**Films that contain arsenic: mean nearest-neighbour distance and surface energy**

The table lists mean nearest-neighbour distance and surface energy for 12 films that contain arsenic. All values were calculated with MACE-MPA-0 in MACE.

| crystal | crystal structure | film | mean nearest-neighbour distance (Å) | surface energy (J/m²) |
|---|---|---|---|---|
| LiGaAsI(11-20) | R3m | 12.4 Å | 2.54 | 0.30 |
| Cd2As2O7(110) | C2/m | 10.9 Å | 1.82 | 0.35 |
| In3Sb2As(010) | Imm2 | 13.8 Å | 2.74 | 0.38 |
| GaInAs2(11-20) | P3m1 | 6.3 Å | 2.51 | 0.42 |
| Ga3In2As5(100) | Imm2 | 4.2 Å | 2.48 | 0.44 |
| FeAgAs(001) | P4/nmm | 18.3 Å | 2.47 | 0.55 |
| BaRh2As2(101) | I4/mmm | 7.7 Å | 2.61 | 0.71 |
| Al3AsP2(11-20) | P3m1 | 7.9 Å | 2.35 | 0.75 |
| NiAs(11-20) | NiAs type | 7.3 Å | 2.37 | 0.94 |
| ScVAlAs(100) | Pmn2_1 | 5.6 Å | 2.56 | 1.02 |
| Fe2As(100) | P4/nmm | 7.3 Å | 2.47 | 1.20 |
| Ta2AsP(010) | Imm2 | 5.1 Å | 2.53 | 2.21 |

The highest surface energy is found for Ta2AsP(010) (2.21 J/m²), the lowest for LiGaAsI(11-20) (0.30 J/m²). Knowing the surface energy of a crystal here says little about its mean nearest-neighbour distance. The mean surface energy is 0.39 J/m² for the 3 crystals that contain gallium and 0.90 J/m² for all others.